# Table of distance to the site's neighbours, maximum gap near the Fermi level and change in volume per atom for point defects in crystals that contain carbon

Using VASP 6.6.1 with r2SCAN, we calculated the distance to the site's neighbours, maximum gap near the Fermi level and change in volume per atom for 9 point defects in crystals that contain carbon. The table shows what came out.

| crystal | crystal structure | defect | mean distance to neighbours (Å) | max. gap near the Fermi level (eV) | change in volume (%) |
|---|---|---|---|---|---|
| CO2 | P4_12_12 | 12.5% Sb | 1.987 | 2.901 | 19.870 |
| GeC | P3m1 | 20% Sb | 2.439 | 0.744 | 17.466 |
| Na2PdC2 | P-3m1 | P-doped, cell of 30 atoms | 1.590 | 0.750 | 3.781 |
| Si5SnC6 | Cm | Sb-doped, cell of 24 atoms | 2.082 | 1.254 | 3.672 |
| LiBC | P6_3/mmc | Ge-doped, cell of 54 atoms | 1.806 | 1.038 | 3.506 |
| NaCNO | R3m | Cd-doped, cell of 32 atoms | 2.606 | 3.347 | 3.102 |
| CaH2CClO3 | C2/m | Se-doped, cell of 32 atoms | 2.246 | 1.999 | 1.637 |
| SiC | P6_3mc | N-doped, cell of 32 atoms | 1.919 | 1.786 | -0.520 |
| HfSiC2 | P3m1 | N-doped, cell of 32 atoms | 1.795 | 1.016 | -0.778 |

For these crystals, the change in volume per atom and the distance to the site's neighbours seem to vary independently of each other. Of the crystals in the table, CO2 with 12.5% Sb has the largest change in volume per atom, at 19.870 %, and N-doped HfSiC2 has the smallest change in volume per atom, at -0.778 %. Averaged over the 3 crystals that contain silicon, the change in volume per atom is 0.791 %. For the rest it is 8.227 %.